Band gap on the k-point mesh and net spin moment per atom outside the frozen 4f shells across a set of crystals that contain oxygen

The table summarizes r2SCAN results from VASP for the band gap on the k-point mesh and net spin moment per atom outside the frozen 4f shells of 6 crystals that contain oxygen. All calculations start from structures that had already been relaxed with PBE+U. A gap below 0.1 eV counts as zero. The mean atomic mass is not a calculated result but follows directly from the chemical formula. Not all of these crystals need be possible to make, and calculations of this kind cannot settle the question. Some exist only on paper.

```
crystal      structure  gap on the k-point mesh (eV)  net moment per atom, without frozen 4f (μB)  mean atomic mass (u)
Ho2VPO8          I-4m2                           3.1                                         0.00                    45
TmVO4         I4_1/amd                           3.0                                         0.00                    47
Ba2DyCoO5         P2_1                           0.9                                         0.00                    64
HoMnO3          P6_3cm                           0.0                                         0.80                    54
NdMn5Cu2O12       Immm                           0.0                                         1.00                    37
Ca2TmMn4O8        Amm2                           0.0                                         0.02                    40
```

Of the crystals in the table, 3 contain manganese. Their mean band gap on the k-point mesh is 0.0 eV, against 2.3 eV for the others. Broadly, crystals with a larger net spin moment per atom outside the frozen 4f shells tend to have a smaller band gap on the k-point mesh.